For 9 crystals of space group I-42m, the table gives the volume per atom and formation energy as obtained from PBEsol calculations carried out with VASP. No calculation enters the mean atomic mass. It follows from the formula of each crystal.

```
crystal        volume per atom (Å³)  mean atomic mass (u)  formation energy (eV/atom)
K2CaSiO4                     16.141                 26.29                     -2.3945
NiPb3P4                      24.863                100.52                      0.1155
AlAuHg2S4                    22.878                 94.17                     -0.3837
KAg2SbTe4                    35.115                110.87                     -0.1482
AlIn3S4                      23.201                 62.46                     -0.6100
CaAg2SiO4                    13.206                 43.49                     -1.8371
FeAg2GeTe4                   23.689                106.83                      0.2246
Tl2NiPbTe4                   28.381                148.13                     -0.0850
Mn4CoNiCu2Sb4                17.009                 79.29                     -0.0110
```

The highest formation energy in the table belongs to FeAg2GeTe4 (0.2246 eV/atom), the lowest to K2CaSiO4 (-2.3945 eV/atom). The mean atomic mass and the formation energy go roughly hand in hand: a higher mean atomic mass usually comes with a higher formation energy. KAg2SbTe4 and NiPb3P4 show that the rule can fail. The mean atomic mass is higher for KAg2SbTe4 (110.87 u) than for NiPb3P4 (100.52 u), whereas the formation energy is lower for KAg2SbTe4 (-0.1482 eV/atom) than for NiPb3P4 (0.1155 eV/atom). Among the entries, 3 crystals contain nickel. Their formation energy averages 0.0065 eV/atom, while the others average -0.8581 eV/atom.